## Formation energy and lattice parameter c across crystals of the NiAs type

In this section we look at 10 crystals of the NiAs type, whose formation energy and lattice parameter c were calculated with optB86b-vdW in VASP 6.6.1 and are given in the table below. Only the mean atomic mass stands apart from the calculated values, because it is determined by the formula.

```
crystal  formation energy (eV/atom)   c (Å)  mean atomic mass (u)
AuSn                          -0.18  5.6173                   158
SiPb                           0.56  7.4969                   118
InSn                           0.08  6.5481                   117
ZrTe                          -0.89  7.9325                   109
TaSi                          -0.26  7.9975                   105
NiSn                          -0.29  5.0674                    89
PdSi                          -0.37  5.4331                    67
NbN                           -1.26  5.5564                    53
BeS                           -0.75  5.2564                    21
SiC                            0.50  4.7505                    20
```

In the table, TaSi has the largest lattice parameter c and SiC the smallest, with values of 7.9975 Å and 4.7505 Å respectively. On the whole, crystals with a larger lattice parameter c also tend to have a higher mean atomic mass, although the trend is not without exceptions. TaSi is one case that doesn't fit. Its lattice parameter c of 7.9975 Å is larger than the 5.6173 Å of AuSn. Its mean atomic mass of 105 u is lower than the 158 u of AuSn. A further exception appears when we compare NbN with NiSn. Although NbN has a larger lattice parameter c than NiSn, 5.5564 Å as opposed to 5.0674 Å, its mean atomic mass is lower, at 53 u compared with 89 u. A similar lattice parameter c does not guarantee a similar mean atomic mass. For AuSn and NbN the lattice parameter c is 5.6173 Å and 5.5564 Å, but the mean atomic mass is 158 u and 53 u.